### Mean nearest-neighbour distance, density and band gap in a set of crystals that contain cadmium

The table lists the mean nearest-neighbour distance, density and band gap of 16 crystals that contain cadmium, calculated with PBE+D4 in CP2K 2026.2. The mean atomic mass in the table is not a calculated result but follows directly from the formula. Compared with measurements, band gaps from PBE+D4 are usually too small. Whether all of these crystals can be made is not shown by the calculations, and some exist only on paper.

```
crystal	structure	mean nearest-neighbour distance (Å)	mean atomic mass (u)	density (g/cm³)	band gap (eV)
Zn2CdSe2S	I-4m2	2.44	72.2	5.09	1.05
CdSe5	Pmn2_1	2.44	84.5	4.41	0.33
MgZn3CdS5	R3m	2.36	49.3	3.87	1.65
Ga2CdTe4	I-4	2.68	108.9	5.71	1.12
ZnCdTe2	P-4m2	2.71	108.2	5.66	0.91
CdTe	wurtzite	2.83	120.0	5.71	0.73
CdTe5	Pmna	3.02	125.1	6.55	0.00
Cd5HgTe4Se2	P3m1	2.74	119.2	6.02	0.00
Cd3HgTe4	Pm	2.84	131.0	6.16	0.35
Cd5Se2S3	R3m	2.57	81.6	5.07	0.64
CdSiN2	R3m	1.84	42.1	5.70	0.00
Cd5Te4S	R3m	2.74	110.5	5.57	0.30
CdAg2	I4/mmm	2.86	109.4	10.08	0.00
ZnCdO2	P4/mmm	2.28	52.4	7.34	0.00
Zn3CdHgTe5	Cm	2.68	114.7	6.14	0.53
Cd4CuAg7	P-3m1	2.76	105.7	9.38	0.00
```

Among these crystals, the mean nearest-neighbour distance is largest for CdTe5 (3.02 Å) and smallest for CdSiN2 (1.84 Å). As a tendency, the mean nearest-neighbour distance increases with the mean atomic mass, so crystals with a higher mean atomic mass mostly show a larger mean nearest-neighbour distance.

The tendency does not hold for Zn3CdHgTe5 and Cd4CuAg7. Although the mean atomic mass of Zn3CdHgTe5 is higher (114.7 u against 105.7 u), its mean nearest-neighbour distance is smaller (2.68 Å against 2.76 Å). The tendency also fails for Cd5HgTe4Se2 and CdAg2. Although Cd5HgTe4Se2 has the higher mean atomic mass, 119.2 u against 109.4 u for CdAg2, its mean nearest-neighbour distance of 2.74 Å is smaller than that of CdAg2, which is 2.86 Å.